**The Debye temperature, shear modulus and maximum zone-centre phonon frequency without LO shift of crystals of space group Cmmm from calculation**

For 8 crystals of space group Cmmm I computed the Debye temperature, shear modulus and maximum zone-centre phonon frequency without LO shift with MACE-MPA-0. The calculations were carried out in MACE, and the table summarizes the results.

| crystal | elastic Debye temperature (K) | shear modulus (GPa) | max. phonon at Γ, no LO shift (cm⁻¹) |
|---|---|---|---|
| TiGeO4 | 719 | 111.4 | 773 |
| MnFe2Ni9 | 509 | 101.0 | 274 |
| Co3Ru | 506 | 118.3 | 208 |
| TaSO | 405 | 75.3 | 569 |
| Hf3TiSi4 | 312 | 48.0 | 349 |
| CaZnO2 | 277 | 15.3 | 525 |
| LiZr2InNi | 268 | 29.8 | 414 |
| Pt2PbO3 | 197 | 24.4 | 602 |

In this set, the shear modulus is highest for Co3Ru and lowest for CaZnO2, at 118.3 GPa and 15.3 GPa respectively. On the whole, the Debye temperature rises with the shear modulus: where the shear modulus is higher, the Debye temperature is mostly higher too. The trend breaks down for Co3Ru relative to TiGeO4. Its shear modulus is higher, at 118.3 GPa against 111.4 GPa, but its Debye temperature is lower, at 506 K against 719 K.